# Computed substitution energy, distance to the site's neighbours and change in volume per atom for aluminium-doped crystals

Using VASP at the PBEsol level, we calculated the substitution energy, distance to the site's neighbours and change in volume per atom of 9 aluminium-doped crystals. The table summarizes the results.

```
crystal,crystal structure,defect,substitution energy (eV),mean distance to neighbours (Å),change in volume (%)
ZnAu2SnTe4,I-42m,"Al-doped, cell of 32 atoms",-0.7,2.664,-1.635
Au2Pb,cubic Laves,"Al-doped, cell of 24 atoms",0.6,3.275,-1.512
AuPd2Sn2,P3m1,"Al-doped, cell of 30 atoms",-0.7,2.599,-1.472
GeSn,wurtzite,"Al-doped, cell of 36 atoms",0.0,2.499,-1.202
Nb2Cd3P4,P-43m,"Al-doped, cell of 36 atoms",-1.0,2.387,-1.003
Ga6SbAs5,R3,"Al-doped, cell of 24 atoms",-0.2,2.490,0.109
Si5Sn,P3m1,"Al-doped, cell of 36 atoms",0.3,2.571,0.254
Si4GeC3,P-43m,"Al-doped, cell of 32 atoms",0.4,2.130,0.543
Si3Ge3C2,P3m1,"Al-doped, cell of 32 atoms",-1.4,2.097,1.236
```

Al-doped Au2Pb has the largest distance to the site's neighbours in the table at 3.275 Å, while Al-doped Si3Ge3C2 has the smallest at 2.097 Å. A larger distance to the site's neighbours mostly goes with a smaller change in volume per atom.

The trend does not hold for Al-doped Si5Sn and Al-doped Nb2Cd3P4. Although the distance to the site's neighbours of Al-doped Si5Sn is larger (2.571 Å versus 2.387 Å), its change in volume per atom, 0.254 %, is larger than that of Al-doped Nb2Cd3P4, -1.003 %. The distance to the site's neighbours of Al-doped GeSn, 2.499 Å, is close to that of Al-doped Ga6SbAs5, 2.490 Å. Their changes in volume per atom, -1.202 % and 0.109 %, are not. The mean distance to the site's neighbours is 2.846 Å among the 3 crystals that contain gold and 2.362 Å among the others.

The defects considered carry no charge. Their energies are given for atoms exchanged with the pure elements.